# Calculated shear modulus and elastic constant C44 for crystals that contain copper

This log entry collects the shear modulus and elastic constant C44 of 15 crystals that contain copper, calculated at the PET-OMat-S level in UPET 0.3.1. For reference, the mean atomic mass is read off the formula rather than calculated.

| crystal | structure | mean atomic mass (u) | shear modulus (GPa) | C44 (GPa) |
|---|---|---|---|---|
| AlInFe2Cu2 | P-6m2 | 63 | 37.37 | 31 |
| TiAlCu | I4mm | 46 | 60.35 | 100 |
| Al2CuIr | P6_3mc | 77 | 47.14 | 33 |
| CuAuBiSb | P3m1 | 148 | 16.45 | 19 |
| KNbCuN2 | P-4m2 | 45 | 20.16 | 4 |
| ZnCu2SiSe4 | I-4 | 67 | 29.24 | 41 |
| CoCu | WC type | 61 | 65.52 | 49 |
| CuAuSb | P4/nmm | 127 | 19.58 | 26 |
| AlInCu2Te4 | I-4 | 97 | 20.12 | 27 |
| NiCuIr | P3m1 | 105 | 95.87 | 77 |
| CoCu4AgSn2 | R3m | 82 | 16.14 | 17 |
| NaGa2CuTe4 | I-42m | 92 | 11.49 | 11 |
| KCuH3 | cubic perovskite | 21 | 40.70 | 57 |
| LiCu2 | P6/mmm | 45 | 17.80 | 3 |
| MnCuTe2 | P4/mmm | 93 | 19.74 | 9 |

Sorting by shear modulus roughly sorts by elastic constant C44 as well, with a higher shear modulus usually meaning a higher elastic constant C44. An exception is KNbCuN2 against CuAuBiSb. Its shear modulus is higher (20.16 GPa against 16.45 GPa), yet its elastic constant C44 is lower (4 GPa against 19 GPa).

Also off the trend are LiCu2 and NaGa2CuTe4. The shear modulus of LiCu2 is higher (17.80 GPa against 11.49 GPa), while its elastic constant C44 is lower than that of NaGa2CuTe4 (3 GPa against 11 GPa). NiCuIr has the highest shear modulus of the set, 95.87 GPa, while the lowest shear modulus is that of NaGa2CuTe4, 11.49 GPa. Among the 3 crystals that contain tellurium, the mean shear modulus comes to 17.12 GPa, while the others have a mean of 38.86 GPa.